Crystals of space group P3m1 compared by volume per atom and density

The values in the following table, the volume per atom and density of 8 crystals of space group P3m1, were obtained from PBE calculations in VASP. The column with the mean atomic mass comes from the formula of each crystal, not from the calculations.

\begin{tabular}{lrrr}
\hline
crystal & volume per atom (Å³) & mean atomic mass (u) & density (g/cm³) \\
\hline
Si2Sn & 25.28 & 58 & 3.83 \\
Mg5Te2 & 26.22 & 54 & 3.41 \\
GaInN2 & 13.91 & 53 & 6.34 \\
BP2 & 13.67 & 24 & 2.95 \\
ErSc2Sb3 & 37.67 & 104 & 4.57 \\
Al8H & 15.31 & 24 & 2.61 \\
Zn2BeSe3 & 21.57 & 63 & 4.83 \\
LiAl4O & 16.63 & 22 & 2.18 \\
\hline
\end{tabular}

Crystals with a higher mean atomic mass tend to have a larger volume per atom as well. Not every pair fits, however. Compared with LiAl4O, GaInN2 has the higher mean atomic mass, 53 u against 22 u, and still its volume per atom of 13.91 Å³ is smaller than the 16.63 Å³ of LiAl4O. Zn2BeSe3 and Mg5Te2 likewise break the trend: Zn2BeSe3 has the higher mean atomic mass (63 u against 54 u), yet its volume per atom of 21.57 Å³ is smaller than the 26.22 Å³ found for Mg5Te2. The volume per atom ranges from 13.67 Å³ for BP2 up to 37.67 Å³ for ErSc2Sb3. Although the mean atomic mass of Mg5Te2 (54 u) is close to that of GaInN2 (53 u), their volumes per atom differ clearly: 26.22 Å³ against 13.91 Å³.